## Computed mean nearest-neighbour distance and formation energy of crystals of space group C2/m that contain sulfur

I calculated the mean nearest-neighbour distance and formation energy of 13 crystals of space group C2/m that contain sulfur with PBEsol in VASP. The results are in the table.

| crystal | mean nearest-neighbour distance (Å) | formation energy (eV/atom) |
|---|---|---|
| La2TeSO2 | 2.392 | -2.5799 |
| Ba3Nb4Pb3S16 | 2.419 | -1.0315 |
| CaTi2S4 | 2.478 | -1.6462 |
| Zn6Se5S | 2.569 | -0.4265 |
| Mg5SeS4 | 2.577 | -1.4382 |
| ZrAg2PbS4 | 2.627 | -0.7056 |
| Cd3SeS2 | 2.686 | -0.5066 |
| PbSbS2Br | 2.719 | -0.5445 |
| Hg2Pb3S5 | 2.782 | -0.3347 |
| Cd6Te3Se2S | 2.825 | -0.3480 |
| Sn7Se5S2 | 2.917 | -0.4449 |
| SnPb4Te2S3 | 2.957 | -0.4318 |
| Sn6Te3Se2S | 2.976 | -0.3593 |

There is a tendency for the formation energy to be higher in crystals whose mean nearest-neighbour distance is larger. PbSbS2Br and Zn6Se5S go against this. The mean nearest-neighbour distance of PbSbS2Br is larger (2.719 Å against 2.569 Å), but its formation energy is lower (-0.5445 eV/atom against -0.4265 eV/atom). For Zn6Se5S and Mg5SeS4, the mean nearest-neighbour distance hardly differs (2.569 Å, 2.577 Å), while the formation energy does (-0.4265 eV/atom, -1.4382 eV/atom).